Using UPET 0.3.1 with PET-OMAD-S+D3(BJ), the longitudinal speed of sound, Debye temperature and elastic constant C44 were calculated for 15 crystals that contain magnesium. The table below shows what came out.

```
crystal,longitudinal speed of sound (km/s),elastic Debye temperature (K),C44 (GPa)
Mg4Si3SnN8 (P3m1),8.243,669,63.88
MgGeN2 (I-42d),7.595,605,133.80
Mg4SiSn3N8 (P3m1),6.527,471,42.33
MgSnN2 (I-42d),6.366,468,89.89
Mg2AlAgS4 (I-42m),5.479,302,25.24
Mg4CdS5 (I-4m2),5.452,288,24.38
Mg2ZnCdS4 (P3m1),5.107,278,14.91
MgZn2SeS2 (I-4m2),5.062,303,33.36
MgZn5Te3S3 (P3m1),4.360,257,20.39
MgZnSe2 (P6_3mc),4.297,238,14.38
Mg2Cd2TeS3 (R3m),4.229,219,13.98
Mg2ZnCdSe4 (P3m1),4.048,205,11.49
MgCdHgS3 (P3m1),4.007,197,12.67
Mg4AsBr3Cl2 (P-62m),3.916,203,17.21
Mg5Te3Se2 (I-4m2),3.892,184,15.30
```

In this table, a higher Debye temperature mostly comes with a higher elastic constant C44. We should read this as a tendency, since not every pair of crystals follows it. MgZnSe2 does not follow this pattern. Its Debye temperature of 238 K is higher than the 203 K of Mg4AsBr3Cl2, yet its elastic constant C44, 14.38 GPa, is lower than that of Mg4AsBr3Cl2 (17.21 GPa). If we pick out the 4 crystals that contain nitrogen, their mean elastic constant C44 comes to 82.48 GPa. The others have a mean elastic constant C44 of 18.48 GPa. Of all the crystals in the table, MgGeN2 has the highest elastic constant C44, at 133.80 GPa, and Mg2ZnCdSe4 has the lowest elastic constant C44, at 11.49 GPa.